## Films that contain silicon: ionisation energy, band gap and electron affinity

For 6 films that contain silicon we have calculated the ionisation energy, band gap and electron affinity with LDA, and the runs were done in Quantum ESPRESSO 7.5. The results are tabulated below. Before these calculations, all structures were relaxed with PBEsol.

```
crystal      crystal structure              film  ionisation energy (eV)  band gap (eV)  electron affinity (eV)
MgSiO3(001)               C2/c             9.8 Å                    6.50            3.0                    3.50
SiGeSn(100)               C2/m  12.4 Å, H-capped                    4.52            0.4                    4.16
SiGeO4(110)             I4_1md             8.6 Å                    8.73            2.9                    5.79
SiO2(0001)              P3_121             7.3 Å                    8.76            3.5                    5.22
SiC(10-10)            wurtzite  10.7 Å, H-capped                    5.12            2.6                    2.50
SiGe(100)                 C2/m  12.8 Å, H-capped                    4.65            0.8                    3.86
```

Band gap and ionisation energy broadly go together here: a larger band gap usually comes with a higher ionisation energy. Compare MgSiO3(001) and SiGeO4(110). Although MgSiO3(001) has the larger band gap (3.0 eV, with 2.9 eV for SiGeO4(110)), its ionisation energy is lower, at 6.50 eV against 8.73 eV.